For 9 films with (001) faces, the minimum direct gap, electron affinity and ionisation energy were calculated with SCAN, using VASP, and are listed below. All calculations start from structures relaxed earlier with PBEsol.

| crystal | crystal structure | film | minimum direct gap (eV) | electron affinity (eV) | ionisation energy (eV) |
|---|---|---|---|---|---|
| NaF(001) | rock salt | 13.9 Å | 6.59 | 0.6 | 7.2 |
| KF(001) | rock salt | 5.3 Å | 5.93 | 0.4 | 6.3 |
| SnO2(001) | rutile | 6.4 Å | 1.29 | 6.0 | 7.3 |
| PbSe(001) | rock salt | 9.2 Å | 0.89 | 3.7 | 4.5 |
| KI(001) | rock salt | 10.5 Å | 4.71 | 1.2 | 5.9 |
| PbTe(001) | rock salt | 12.9 Å | 1.15 | 3.5 | 4.6 |
| YN(001) | – | 15 Å, Y at the surface | 0.52 | 2.8 | 3.4 |
| TaAlTeO3(001) | – | 10 Å, Te at the surface | 0.42 | 4.3 | 4.6 |
| TiO2(001) | Pnma | 18.0 Å | 3.12 | 3.9 | 6.9 |

As a tendency, the crystals with the larger minimum direct gaps also have the higher ionisation energies. Compared with SnO2(001), KF(001) has a larger minimum direct gap (5.93 eV against 1.29 eV) but an ionisation energy that is lower (6.3 eV against 7.3 eV). This pair runs against the tendency. The minimum direct gap ranges from 0.42 eV for TaAlTeO3(001) to 6.59 eV for NaF(001).